We calculate formation energy and elastic constant C13 for 14 crystals of space group P4/mmm that contain aluminium with r2SCAN, using the unnamed plane-wave code, and list them below.

```
crystal     formation energy (eV/atom)  C13 (GPa)
Al2RhIr                          −1.11      175.8
ScAl2GaN4                        −1.21      171.1
Ti2AlRu                          −0.56      141.0
TiAlC2                           −0.21      139.1
TaAl2Ru3                         −0.75      137.8
Ta2AlCu                          −0.09      130.5
Al5RhMo2                         −0.27      112.3
NbAl                             −0.35      111.5
Hf2AlCu                          −0.25      108.0
Al5CuRuW                         −0.35      100.0
Ti2Al5W                          −0.32       80.4
Al3Ag                             0.00       54.8
GaAlAs2                          −0.15       52.0
ScAl2GaSb4                       −0.19       35.3
```

The elastic constant C13 is highest for Al2RhIr, at 175.8 GPa, and lowest for ScAl2GaSb4, at 35.3 GPa. Sorting by elastic constant C13 roughly reverses the order by formation energy: the higher the elastic constant C13, the lower the formation energy, on the whole. Exceptions exist, among them Ta2AlCu and Ti2Al5W. The elastic constant C13 of Ta2AlCu is higher (130.5 GPa versus 80.4 GPa), while its formation energy is higher (−0.09 eV/atom versus −0.32 eV/atom).